**Distance to the site's neighbours and change in volume per atom for a set of point defects in crystals that contain oxygen**

The following values of distance to the site's neighbours and change in volume per atom were computed for 9 point defects in crystals that contain oxygen. All calculations were performed with MACE-MPA-0 in MACE.

| crystal | crystal structure | defect | mean distance to neighbours (Å) | change in volume (%) |
|---|---|---|---|---|
| SnO2 | P4_2/mnm | Al-doped, cell of 24 atoms | 1.960 | −3.7 |
| ZrTiPb2O6 | Pmm2 | Hf-doped, cell of 40 atoms | 2.055 | −2.2 |
| AgO | P4_2/mmc | 6.25% Li | 2.090 | −2.1 |
| BaLaGaO4 | P2_12_12_1 | Al-doped, cell of 28 atoms | 1.790 | −0.8 |
| ZnCdO2 | Cm | 11.1% Mn, +3% biaxial strain in the (10-10) plane | 2.140 | 0.5 |
| LiInO | P4/mmm | 12.5% Co | 2.038 | 1.0 |
| Ta2O5 | Cmmm | 12.5% Bi | 2.111 | 2.6 |
| BaSrTi2O6 | Cm | Zr-doped, cell of 30 atoms | 2.105 | 2.8 |
| BaSrCa2Sb2O | I4mm | S-doped, cell of 35 atoms | 2.731 | 3.1 |

The distance to the site's neighbours and the change in volume per atom are seen to rise together in most cases, so that crystals with a larger distance to the site's neighbours tend to show a larger change in volume per atom. The trend does not hold for Hf-doped ZrTiPb2O6 and Al-doped BaLaGaO4: although Hf-doped ZrTiPb2O6 has the larger distance to the site's neighbours of the two (2.055 Å against 1.790 Å), its change in volume per atom of −2.2 % is smaller than the −0.8 % of Al-doped BaLaGaO4.

The crystals Hf-doped ZrTiPb2O6 and LiInO with 12.5% Co have nearly the same distance to the site's neighbours (2.055 Å and 2.038 Å), yet their values of change in volume per atom differ clearly: −2.2 % against 1.0 %. At one end of the range lies S-doped BaSrCa2Sb2O, whose change in volume per atom of 3.1 % is the largest in the table. At the other end lies Al-doped SnO2, with −3.7 %.